The band gaps shown below were not measured but calculated, with PBEsol in SIESTA, for 8 crystals that contain phosphorus. The mean atomic mass in the table is not a result of the calculations. It follows directly from the chemical formula.

| crystal | structure | mean atomic mass (u) | band gap (eV) |
|---|---|---|---|
| AlGa2InP4 | I-42m | 50.64 | 1.496 |
| AlGa5As4P2 | R3 | 61.44 | 0.957 |
| Ga2AsP | P3m1 | 61.34 | 0.759 |
| PdP2 | C2/c | 56.12 | 0.278 |
| TaNb3P4 | Cm | 72.95 | 0.000 |
| BaZrPI | R3m | 96.61 | 0.000 |
| In4As2PN | R3m | 81.76 | 0.000 |
| Ga3SbP2 | P3m1 | 65.48 | 0.000 |

- The mean atomic mass and the band gap generally move in opposite directions here: where the mean atomic mass is higher, the band gap is usually smaller.
- The comparison of AlGa5As4P2 with PdP2 goes against the trend. Although AlGa5As4P2 has the higher mean atomic mass of the two, 61.44 u rather than 56.12 u, its band gap is larger: 0.957 eV against 0.278 eV.
- It can also help to split the table into groups. The 4 crystals that contain gallium have a mean band gap of 0.803 eV, while the rest have a mean of 0.070 eV.

It is common for PBEsol to underestimate band gaps, so the values here are usually smaller than measured ones.